Films with (110) faces: electron affinity and band gap

This data set lists the electron affinity and band gap of 12 films with (110) faces. All values were calculated with PBE+D3(BJ) in GPAW 26.7.0. The calculations use structures previously relaxed with a different method, PBEsol.

| crystal | crystal structure | film | electron affinity (eV) | band gap (eV) |
|---|---|---|---|---|
| GeO2(110) | rutile | 12.5 Å | 6.40 | 1.38 |
| GaP(110) | zinc blende | 5.8 Å | 4.94 | 0.41 |
| AlP(110) | zinc blende | 9.7 Å | 4.73 | 1.00 |
| InP(110) | zinc blende | 12.5 Å | 4.06 | 1.13 |
| GaSb(110) | zinc blende | 17.3 Å | 4.01 | 0.45 |
| SiO2(110) | rutile | 11.9 Å | 3.91 | 4.03 |
| ZnS(110) | zinc blende | 9.5 Å | 3.54 | 2.51 |
| AlN(110) | rock salt | 8.6 Å | 3.49 | 1.05 |
| MgSiN2(110) | I-42d | 9.8 Å | 2.65 | 2.66 |
| K2SiF6(110) | Fm-3m | 11.5 Å | 1.41 | 6.89 |
| C(110) | diamond | 3.8 Å, H-capped | 1.11 | 2.75 |
| CsCl(110) | CsCl type | 5.7 Å | 1.04 | 4.41 |

The values of band gap span from 0.41 eV (GaP(110)) up to 6.89 eV (K2SiF6(110)). In most cases, the entries with a larger band gap are those with a smaller electron affinity. The trend does not hold for GeO2(110) and GaSb(110). Although GeO2(110) has the larger band gap of the two (1.38 eV versus 0.45 eV), its electron affinity of 6.40 eV is larger than that of GaSb(110) (4.01 eV). Of the crystals in the table, 3 contain silicon. Their mean band gap is 4.53 eV, whereas the others average 1.68 eV.